**Computed density, minimum optical phonon frequency and maximum zone-centre phonon frequency without LO shift across crystals of space group F-43m**

Set: 12 crystals of space group F-43m. Quantities: density, minimum optical phonon frequency and maximum zone-centre phonon frequency without LO shift. Source: PBEsol calculations in GPAW 26.7.0. Mean atomic mass is a property of the formula, not an output of the calculations.

| crystal | density (g/cm³) | min. optical phonon at Γ (cm⁻¹) | mean atomic mass (u) | max. phonon at Γ, no LO shift (cm⁻¹) |
|---|---|---|---|---|
| LuYAgOs | 11.7 | 96.00 | 140 | 178.2 |
| Na2HgSn | 6.5 | 77.00 | 91 | 179.3 |
| AlNiRhRu | 9.5 | 166.89 | 72 | 331.1 |
| AlCu2Ag | 8.0 | 136.74 | 65 | 262.9 |
| AlCoCuRh | 8.6 | 187.67 | 63 | 322.9 |
| NbMnAlCo | 7.6 | 221.07 | 58 | 337.3 |
| SrZrTiPbO6 | 6.8 | -142.39 | 53 | 831.8 |
| Li2CuSn | 5.4 | 142.31 | 49 | 393.8 |
| CaLiAlAg | 3.9 | 111.82 | 45 | 314.0 |
| CsKPdF6 | 4.0 | 40.68 | 44 | 577.4 |
| ZnTeO4 | 2.7 | -117.07 | 43 | 890.5 |
| BaCaMgTeO6 | 5.6 | -148.37 | 43 | 765.7 |

A higher density usually goes with a higher mean atomic mass in this table. AlCoCuRh goes against this. Its density is higher than that of Na2HgSn (8.6 g/cm³ against 6.5 g/cm³). Yet its mean atomic mass is lower (63 u against 91 u). Density equals mean atomic mass divided by volume per atom. Na2HgSn has heavier atoms than AlCoCuRh. But they take more room, 23.351 Å³ per atom against 12.167 Å³. So Na2HgSn is less dense. BaCaMgTeO6 and CaLiAlAg are another exception. BaCaMgTeO6 has the higher density, 5.6 g/cm³ against 3.9 g/cm³. Yet its mean atomic mass is lower, 43 u against 45 u. CaLiAlAg is less dense than BaCaMgTeO6, although its atoms are heavier. The reason is volume. The volume per atom of CaLiAlAg is 19.334 Å³. For BaCaMgTeO6 it is 12.605 Å³. Density is mass over volume per atom. Top of the range in density: LuYAgOs, 11.7 g/cm³. Bottom: ZnTeO4, 2.7 g/cm³. The minus sign on a frequency marks it as imaginary. One imaginary frequency is enough to show that the structure is unstable in this form.